Here we look at 8 crystals of four elements. For each one, the shear modulus, Poisson's ratio and mean nearest-neighbour distance were computed with PET-OMAD-S+D3(BJ), using UPET 0.3.1, and the results are collected in the table.

| crystal | shear modulus (GPa) | Poisson's ratio | mean nearest-neighbour distance (Å) |
|---|---|---|---|
| Sc5GaIn2N8 (Cm) | 128.7 | 0.2418 | 2.193 |
| Al2Ga5InS8 (P3m1) | 23.2 | 0.2643 | 2.337 |
| AlGa3InN5 (Cm) | 99.4 | 0.2737 | 1.983 |
| Zn2GeSnN4 (Pc) | 76.8 | 0.2970 | 1.919 |
| YAl2In2N5 (Cm) | 51.7 | 0.3473 | 1.970 |
| Mg6P3BrCl2 (R32) | 17.8 | 0.3541 | 2.550 |
| MgBeHgS3 (P3m1) | 20.2 | 0.3647 | 2.255 |
| Mg2Cd3Hg3S8 (P222) | 15.5 | 0.3866 | 2.454 |

For mean nearest-neighbour distance, the table runs from 1.919 Å for Zn2GeSnN4 up to 2.550 Å for Mg6P3BrCl2. In this table, shear modulus and mean nearest-neighbour distance tend to pull against each other, with a higher shear modulus in most cases pairing with a smaller mean nearest-neighbour distance. Sc5GaIn2N8 and Zn2GeSnN4 run against this tendency. Sc5GaIn2N8 has the higher shear modulus of the two (128.7 GPa and 76.8 GPa), while its mean nearest-neighbour distance is larger (2.193 Å and 1.919 Å). Calculations like these do not tell us whether all of these crystals can actually be made. Some of them exist only on paper.